## Crystals that contain gold: density of states near the Fermi level and mean nearest-neighbour distance

The table below lists the density of states near the Fermi level and mean nearest-neighbour distance of 20 crystals that contain gold, calculated with PBE in VASP. Mean atomic masses are also listed. They follow from the formula of each crystal rather than from the calculations.

\begin{tabular}{lrrrr}
\hline
crystal & structure & DOS within 0.2 eV of the Fermi level (states/eV per atom) & mean atomic mass (u) & mean nearest-neighbour distance (Å) \\
\hline
LuAuSeS & R3m & 0.0 & 120.7 & 2.599 \\
InAuS & Cmme & 0.2 & 114.6 & 2.493 \\
AgAuB4C4 & P2/m & 0.3 & 39.6 & 1.690 \\
Cd6AgAu & R-3m & 0.3 & 122.4 & 2.976 \\
Li2Cd4AuPt & R3m & 0.3 & 106.9 & 2.785 \\
InCuAu2 & P4/mmm & 0.3 & 143.1 & 2.886 \\
Li2GaAu & F-43m & 0.3 & 70.1 & 2.699 \\
Al2Au3Pd3 & R-3m & 0.4 & 120.5 & 2.653 \\
La2AgAu4Pb & R-3m & 0.4 & 172.6 & 3.065 \\
Au6PdPt & P4/mmm & 0.4 & 185.4 & 2.895 \\
Co2AuPdGe4 & Pm & 0.4 & 89.0 & 2.430 \\
InAu2Sn & F-43m & 0.5 & 156.9 & 3.069 \\
LaInAu & P-62m & 0.5 & 150.2 & 3.036 \\
Al2In2CoAu & R-3m & 0.5 & 89.9 & 2.554 \\
Ni4CuAuSn2 & R-3m & 0.5 & 91.6 & 2.576 \\
Au5Pd3 & P4mm & 0.6 & 163.0 & 2.838 \\
AuGe2SbTe5 & P3m1 & 0.7 & 122.4 & 2.949 \\
LiTa2Au & Pmmm & 0.9 & 141.5 & 2.738 \\
SmGa3Au & I-4m2 & 1.8 & 111.3 & 2.709 \\
SmAuSi & P4/nmm & 2.7 & 125.1 & 2.818 \\
\hline
\end{tabular}

Crystals with a higher mean atomic mass tend to have a larger mean nearest-neighbour distance as well, although the relation is not strict. A counterexample is provided by InAuS and Li2GaAu. The former has the higher mean atomic mass, 114.6 u as opposed to 70.1 u, but the smaller mean nearest-neighbour distance, 2.493 Å as opposed to 2.699 Å.

The comparison between LuAuSeS and Li2Cd4AuPt yields an additional exception, since LuAuSeS combines the higher mean atomic mass (120.7 u versus 106.9 u) with a mean nearest-neighbour distance that is smaller than that of Li2Cd4AuPt (2.599 Å versus 2.785 Å). Of all crystals listed, InAu2Sn shows the largest mean nearest-neighbour distance (3.069 Å). At the other end of the range stands AgAuB4C4, with 1.690 Å.